# Minimum direct gaps across crystals that contain selenium

The table collects MGGAC results from VASP for the minimum direct gaps of 7 crystals that contain selenium. All crystal structures are relaxed beforehand with HSE06+D3. Unlike the other columns, the mean atomic mass comes directly from the formula rather than from the calculations.

| crystal | structure | mean atomic mass (u) | minimum direct gap (eV) |
|---|---|---|---|
| H3SeC4 | P2_1/c | 16.3 | 2.887 |
| Se2C | Pbcn | 56.7 | 2.886 |
| Se2C | Pnma | 56.7 | 3.146 |
| Ga2Se5 | C2/m | 76.3 | 2.342 |
| P2Te2Se | R-3m | 79.2 | 0.769 |
| As2Te2Se | R-3m | 96.8 | 1.013 |
| Bi2Te2Se | R-3m | 150.4 | 0.903 |

Crystals with a larger minimum direct gap tend to have a lower mean atomic mass, although the trend is not strict. The tendency does not hold for Se2C (Pnma) and H3SeC4. With a minimum direct gap of 3.146 eV, Se2C (Pnma) exceeds H3SeC4 (2.887 eV) in this respect, but its mean atomic mass of 56.7 u is higher than that of H3SeC4, which is 16.3 u.